### Results: maximum atomic spin moment, density of states near the Fermi level and Fermi velocity of crystals with the Heusler structure

The table below lists the maximum atomic spin moment, density of states near the Fermi level and Fermi velocity of 19 crystals with the Heusler structure, as calculated with LDA in GPAW.

| crystal | max. spin moment of an atom (μB) | DOS within 0.2 eV of the Fermi level (states/eV per atom) | mean Fermi velocity (×10⁵ m/s) |
|---|---|---|---|
| Mn2AuPd | 3.604 | 0.7 | 5.26 |
| MnAlAu2 | 3.417 | 0.4 | 7.86 |
| MnAlCu2 | 3.011 | 0.4 | 6.58 |
| FeRu2Sn | 2.851 | 0.8 | 3.01 |
| FeIr2Sn | 2.760 | 1.5 | 1.73 |
| FeOs2Sn | 2.565 | 1.2 | 2.72 |
| MnGaCo2 | 2.485 | 0.5 | 1.88 |
| MnCrAl2 | 2.045 | 0.7 | 3.27 |
| MnAlFe2 | 1.936 | 0.7 | 1.03 |
| CrCo2Ge | 1.903 | 0.7 | 1.69 |
| MnCrGe2 | 1.468 | 0.8 | 3.07 |
| MnGa2Co | 1.231 | 1.5 | 1.62 |
| VGaPt2 | 1.217 | 1.2 | 2.56 |
| GaCo2Re | 0.798 | 1.8 | 1.66 |
| NbAlCo2 | 0.723 | 0.8 | 2.24 |
| TiGaFe2 | 0.466 | 1.0 | 2.00 |
| Co2ReSi | 0.345 | 1.7 | 1.94 |
| TaRuGe2 | 0.256 | 1.5 | 2.35 |
| NbCo2Pt | 0.077 | 1.5 | 2.13 |

In general, the density of states near the Fermi level is lower where the maximum atomic spin moment is larger. Compare FeIr2Sn and NbAlCo2: the maximum atomic spin moment is larger for FeIr2Sn (2.760 μB against 0.723 μB), whereas the density of states near the Fermi level of FeIr2Sn is higher (1.5 states/eV per atom against 0.8 states/eV per atom). This does not follow the tendency. Similarly, the results for FeOs2Sn and CrCo2Ge do not fit the tendency. With 2.565 μB and 1.903 μB, respectively, the maximum atomic spin moment is larger for FeOs2Sn, but the density of states near the Fermi level of FeOs2Sn, 1.2 states/eV per atom, is higher than that of CrCo2Ge, 0.7 states/eV per atom. The smallest maximum atomic spin moment was calculated for NbCo2Pt, 0.077 μB, whereas Mn2AuPd reaches the largest maximum atomic spin moment in the set, 3.604 μB. Separating the 3 crystals that contain tin from the others gives mean maximum atomic spin moments of 2.725 μB and 1.561 μB, respectively.